Each row below is one of 9 films that contain oxygen, with its band gap, mean nearest-neighbour distance and ionisation energy as calculated by CP2K using PBE+D3(BJ).

| crystal | crystal structure | film | band gap (eV) | mean nearest-neighbour distance (Å) | ionisation energy (eV) |
|---|---|---|---|---|---|
| Bi2TeO2(101) | I4/mmm | 3.8 Å | 1.0 | 2.36 | 4.802 |
| CeO2(111) | fluorite | 6.3 Å | 1.8 | 2.34 | 6.251 |
| MgO(001) | rock salt | 12.7 Å | 3.7 | 2.12 | 5.232 |
| SrCuO2(001) | Cmcm | 7.8 Å | 0.6 | 2.04 | 3.941 |
| Zn3SO2(100) | Imm2 | 6.9 Å | 1.9 | 1.99 | 6.040 |
| TeO2(001) | P4_32_12 | 9.3 Å | 2.1 | 1.95 | 5.475 |
| GeSnO4(100) | P-42_1m | 9.2 Å | 1.3 | 1.92 | 7.953 |
| Ga2SiGeO7(010) | Cm | 8.1 Å | 2.0 | 1.75 | 7.530 |
| In2Si2O7(110) | C2/m | 5.1 Å | 1.9 | 1.73 | 7.381 |

The mean nearest-neighbour distance mostly runs against the ionisation energy: when the ionisation energy is higher, the mean nearest-neighbour distance is usually smaller. An example that goes the other way: the ionisation energy of CeO2(111) (6.251 eV) is higher than that of SrCuO2(001) (3.941 eV), and still CeO2(111) has a larger mean nearest-neighbour distance, 2.34 Å compared with 2.04 Å.